## Computed degrees of spin polarisation near the Fermi level for crystals of three elements

The table lists the calculated degrees of spin polarisation near the Fermi level of 7 crystals of three elements, obtained with r2SCAN in VASP 6.6.1. All crystal structures were relaxed beforehand with LDA. The column of mean atomic mass comes from the formula, not from the calculations.

\begin{tabular}{lrrr}
\hline
crystal & structure & mean atomic mass (u) & degree of spin polarisation (\%) \\
\hline
Fe5Co3Ni2 & P4/mmm & 57.3 & 71.63 \\
Fe5Co3Pd2 & P4/mmm & 66.9 & 49.97 \\
Mn3Re3Sn2 & Pm & 120.1 & 13.95 \\
Co2Ni2Cu & R3m & 59.8 & 70.47 \\
CoWAs & P4/nmm & 105.9 & 1.53 \\
NbAlCo6 & P4/mmm & 59.2 & 83.25 \\
FeCoNi & C2/m & 57.8 & 63.84 \\
\hline
\end{tabular}

The crystals with a higher mean atomic mass mostly have a lower degree of spin polarisation near the Fermi level. Against this tendency, Mn3Re3Sn2 has a higher mean atomic mass than CoWAs (120.1 u and 105.9 u) and still a higher degree of spin polarisation near the Fermi level (13.95 % and 1.53 %). In the table, the highest degree of spin polarisation near the Fermi level belongs to NbAlCo6 (83.25 %) and the lowest degree of spin polarisation near the Fermi level to CoWAs (1.53 %). The mean degree of spin polarisation near the Fermi level is 68.65 % for the 3 crystals that contain nickel and 37.17 % for the others.